# Band gap, bulk modulus and density across crystals that contain selenium

The table below lists the band gap, bulk modulus and density of 10 crystals that contain selenium, calculated with WC in GPAW. Keep in mind that the mean atomic mass comes straight from the formula, not from the calculations.

\begin{tabular}{lrrrr}
\hline
crystal & band gap (eV) & bulk modulus (GPa) & density (g/cm³) & mean atomic mass (u) \\
\hline
Mg2SeS (P-4m2) & 2.687 & 52.64 & 2.728 & 40 \\
Sr2TeSe (P4/mmm) & 1.752 & 40.11 & 4.789 & 95 \\
BaSe (rock salt) & 1.774 & 40.25 & 5.072 & 108 \\
CdSe (wurtzite) & 0.512 & 52.85 & 5.664 & 96 \\
CdSe (zinc blende) & 0.452 & 53.06 & 5.667 & 96 \\
WSe3 (ReO3 type) & 0.000 & 82.44 & 5.947 & 105 \\
Te3Se5 (Pm-3m) & 0.000 & 71.28 & 6.417 & 97 \\
TeSe (P4/mmm) & 0.000 & 50.22 & 6.418 & 103 \\
PdSe (rock salt) & 0.000 & 127.85 & 8.667 & 93 \\
PtSe (rock salt) & 0.000 & 150.40 & 12.738 & 137 \\
\hline
\end{tabular}

The density mostly falls as the band gap rises. BaSe and Sr2TeSe go against this: BaSe has a band gap of 1.774 eV and Sr2TeSe one of 1.752 eV, but the density is 5.072 g/cm³ for BaSe and 4.789 g/cm³ for Sr2TeSe, so that of BaSe is higher.